This table holds calculated formation energy, minimum direct gap and volume per atom for 10 crystals that contain barium. The calculations were done in GPAW at the WC level.

\begin{tabular}{lrrr}
\hline
crystal & formation energy (eV/atom) & minimum direct gap (eV) & volume per atom (Å³) \\
\hline
BaZrGa2O6 (P4/mmm) & -2.260 & 2.140 & 11.53 \\
BaHgTe2 (R-3m) & -0.767 & 0.228 & 34.49 \\
Ba3PbO4 (Amm2) & -2.225 & 2.336 & 20.29 \\
BaTiO3 (cubic perovskite) & -3.188 & 1.886 & 12.63 \\
Ba3SnO4 (Amm2) & -2.287 & 2.253 & 19.93 \\
BaZrAl2O6 (P4/mmm) & -2.953 & 2.105 & 10.48 \\
Ba3CdO4 (Amm2) & -2.108 & 0.209 & 19.87 \\
BaTiO3 (Amm2) & -3.191 & 2.397 & 12.78 \\
BaTiO3 (R3m) & -3.191 & 2.552 & 12.79 \\
BaSrHf2O6 (Fm-3m) & -3.395 & 3.591 & 14.21 \\
\hline
\end{tabular}

No crystal in the table exceeds the formation energy of BaHgTe2, which is −0.767 eV/atom, and none falls below that of BaSrHf2O6, which is −3.395 eV/atom. Crystals with a larger minimum direct gap mostly have a lower formation energy. The tendency does not hold for Ba3PbO4 and BaTiO3 (cubic perovskite). With 2.336 eV against 1.886 eV, Ba3PbO4 has the larger minimum direct gap, but with −2.225 eV/atom against −3.188 eV/atom, its formation energy is higher. Averaged over the 3 crystals that contain titanium, the formation energy is −3.190 eV/atom. The remaining crystals give a mean of −2.285 eV/atom.